Ionisation energy, band gap and surface energy of films with (100) faces

The table below covers 7 films with (100) faces and gives the ionisation energy, band gap and surface energy of each. r2SCAN calculations in GPAW supply every value.

| crystal | crystal structure | film | ionisation energy (eV) | band gap (eV) | surface energy (J/m²) |
|---|---|---|---|---|---|
| SiO2(100) | P4_12_12 | 10.1 Å | 7.035 | 3.14 | 2.161 |
| GeO2(100) | rutile | 6.6 Å | 8.882 | 3.00 | 1.220 |
| HfO2(100) | I4_1/amd | 4.0 Å | 7.410 | 4.83 | 1.085 |
| GaIn2Sb3(100) | Imm2 | 9.0 Å | 4.784 | 0.93 | 0.464 |
| Pb2SeS(100) | P4/nmm | 8.6 Å | 4.708 | 1.41 | 0.256 |
| TlS(100) | I4/mcm | 3.8 Å | 5.713 | 1.39 | 0.234 |
| Cs2PdI6(100) | I4/mmm | 13.3 Å | 6.178 | 0.71 | 0.128 |

In most cases, a crystal whose band gap is larger also has a higher surface energy. HfO2(100) and SiO2(100) run against this tendency: HfO2(100) has the larger band gap (4.83 eV against 3.14 eV), yet its surface energy is lower (1.085 J/m² against 2.161 J/m²). The 3 crystals that contain oxygen have a mean band gap of 3.66 eV. The others average 1.11 eV.